This table holds calculated band gaps for 7 crystals that contain chlorine. The calculations used revPBE as implemented in GPAW. Structures: relaxed with r2SCAN before these calculations. Unlike the other columns, the mean atomic mass follows directly from the formula.

\begin{tabular}{lrrr}
\hline
crystal & structure & band gap (eV) & mean atomic mass (u) \\
\hline
CsAuCl3 & I4/mmm & 0.69 & 87 \\
In5PS4Cl2 & Amm2 & 1.05 & 67 \\
Cd4P6ICl & C2 & 1.19 & 66 \\
Ag5PS4Cl2 & Amm2 & 1.48 & 64 \\
Cs2NaYCl6 & Fm-3m & 5.18 & 59 \\
K5PS4Cl2 & Amm2 & 2.85 & 35 \\
Li5PS4Cl2 & Amm2 & 2.96 & 22 \\
\hline
\end{tabular}

Of all entries, Cs2NaYCl6 shows the largest band gap (5.18 eV) and CsAuCl3 the smallest band gap (0.69 eV). In most cases, the band gap is smaller where the mean atomic mass is higher. Compare Cs2NaYCl6 and K5PS4Cl2: mean atomic mass 59 u against 35 u, band gap 5.18 eV against 2.85 eV. Despite the higher mean atomic mass, Cs2NaYCl6 has the larger band gap.